The table lists the density, longitudinal speed of sound and Young's modulus of 8 crystals that contain oxygen, calculated with SevenNet-l3i5+D3(BJ) in SevenNet.

```
crystal      structure  density (g/cm³)  longitudinal speed of sound (km/s)  Young's modulus (GPa)
Al3InO6             R3            5.072                               8.388                  282.8
Sc2AsPO8         I-4m2            4.002                               7.998                  189.5
ZnSiO3            Imm2            5.312                               7.502                  215.5
Sc2TaNbO8           Cm            4.893                               6.785                  131.2
AlInCu2O4         Imm2            5.815                               6.256                  141.6
ZrHfSn2O8         C222            6.189                               5.946                  109.2
ZnO        zinc blende            5.570                               5.870                  102.5
CdSnO3             R32            6.987                               5.401                  120.0
```

Crystals with a higher longitudinal speed of sound mostly have a lower density. Al3InO6 and Sc2AsPO8 go against this tendency. The longitudinal speed of sound of Al3InO6 is higher (8.388 km/s against 7.998 km/s), yet its density is higher: 5.072 g/cm³ against 4.002 g/cm³. CdSnO3 has the highest density, 6.987 g/cm³, while Sc2AsPO8 has the lowest, 4.002 g/cm³.